## Electron affinity, ionisation energy, mean nearest-neighbour distance and band gap for a set of films that contain scandium

Each of the 10 films that contain scandium below was calculated with r2SCAN+rVV10 in the unnamed code, and the table gives the resulting electron affinity, ionisation energy, mean nearest-neighbour distance and band gap.

| crystal | crystal structure | film | electron affinity (eV) | ionisation energy (eV) | mean nearest-neighbour distance (Å) | band gap (eV) |
|---|---|---|---|---|---|---|
| ScAl2InO6(010) | P2_1/c | 5.1 Å | 3.6 | 6.40 | 1.844 | 2.85 |
| ScInN2(110) | P4/mmm | 11.4 Å | 3.5 | 3.90 | 2.239 | 0.38 |
| ScIn2Cu3O6(010) | C2/m | 14.8 Å | 3.5 | 4.30 | 1.894 | 0.81 |
| ScInO3(0001) | R-3 | 9.5 Å | 3.1 | 6.63 | 2.056 | 3.51 |
| YScIn2N4(11-20) | – | 7 Å, Y at the surface | 2.8 | 4.25 | 2.105 | 1.46 |
| Y2ScGaN4(11-20) | R3m | 4.9 Å | 2.8 | 3.41 | 2.100 | 0.62 |
| YScInN3(110) | I4mm | 7.0 Å | 2.6 | 3.82 | 2.246 | 1.20 |
| ScAlN2(010) | Pna2_1 | 3.4 Å | 2.1 | 4.48 | 1.843 | 2.42 |
| ScN(110) | zinc blende | 10.3 Å | 2.0 | 3.78 | 2.056 | 1.82 |
| Ba3Sc2O6(101) | I4/mmm | 4.0 Å | 1.2 | 4.35 | 2.165 | 3.11 |

In most cases a crystal whose band gap is larger than another's also has an ionisation energy that is higher. This does not hold for ScN(110) against ScIn2Cu3O6(010). With 1.82 eV its band gap is larger than the 0.81 eV of ScIn2Cu3O6(010), but its ionisation energy is lower: 3.78 eV compared with 4.30 eV. The 4 crystals that contain oxygen have a mean ionisation energy of 5.42 eV, the others one of 3.94 eV.